For this report, the effective electron mass and minimum direct gap of 9 crystals that contain aluminium were calculated with LDA using CP2K 2026.2, and the results are collected in the following table. These calculations start from crystal structures which had been relaxed with r2SCAN beforehand.

| crystal | structure | electron mass (mₑ) | minimum direct gap (eV) |
|---|---|---|---|
| AlIn3N4 | Pm | 0.073 | 0.39 |
| AlIn3Cu4O8 | P2/m | 0.485 | 0.45 |
| Zn2AlIn3O8 | R-3m | 0.213 | 1.56 |
| AlGa2BN4 | Pm | 0.365 | 2.55 |
| AlBiO3 | R3c | 0.367 | 2.78 |
| ScZnAlO4 | Imma | 0.360 | 3.31 |
| LaYAl2O6 | R32 | 1.547 | 4.50 |
| Al2BN3 | P3m1 | 0.678 | 4.72 |
| Al2BN3 | P6_3mc | 0.502 | 4.78 |

The effective electron mass and the minimum direct gap appear to be linked, since a larger effective electron mass generally comes with a larger minimum direct gap in this set. Not all crystals fit this pattern, as the case of AlIn3Cu4O8 and ScZnAlO4 shows: the effective electron mass of AlIn3Cu4O8 is larger (0.485 mₑ against 0.360 mₑ), while its minimum direct gap is smaller (0.45 eV against 3.31 eV). Another case that goes against the trend involves LaYAl2O6 and Al2BN3 (P6_3mc), where the effective electron mass of LaYAl2O6 (1.547 mₑ) is larger than that of Al2BN3 (P6_3mc) (0.502 mₑ), while the minimum direct gap of LaYAl2O6, at 4.50 eV, is smaller than that of Al2BN3 (P6_3mc), at 4.78 eV. If the table is split into the 3 crystals that contain indium and the others, the mean minimum direct gap is 0.80 eV for the first group and 3.77 eV for the second. The minimum direct gap ranges from 0.39 eV for AlIn3N4, which has the smallest minimum direct gap, up to 4.78 eV for Al2BN3 (P6_3mc), which has the largest minimum direct gap.

This type of calculation does not reveal whether each of these crystals can be made, and some of them have only been proposed on paper.